### Computed layer spacing and mean nearest-neighbour distance of sheets that contain sulfur

We consider 7 sheets that contain sulfur. Their layer spacing and mean nearest-neighbour distance were computed in MACE 0.3.16 at the MACE-MPA-0+D3(BJ) level and are listed below.

| crystal | form | layer spacing (Å) | mean nearest-neighbour distance (Å) |
|---|---|---|---|
| Ga2SeS | parallel, S over Se | 8.39 | 2.4096 |
| MoSeS | 2 layers | 6.24 | 2.4523 |
| Sn3Se4S2 | 2 layers | 5.91 | 2.6410 |
| SiSnCS | parallel, Sn over Sn | 7.55 | 1.9990 |
| WS2 | 3 layers | 6.09 | 2.4088 |
| WSeS | parallel, S over W | 6.24 | 2.4531 |
| In2SeS | 3 layers | 8.48 | 2.5988 |

Knowing the layer spacing of a crystal in this table does not tell us much about its mean nearest-neighbour distance. The mean nearest-neighbour distance spans a range from 1.9990 Å for SiSnCS to 2.6410 Å for Sn3Se4S2.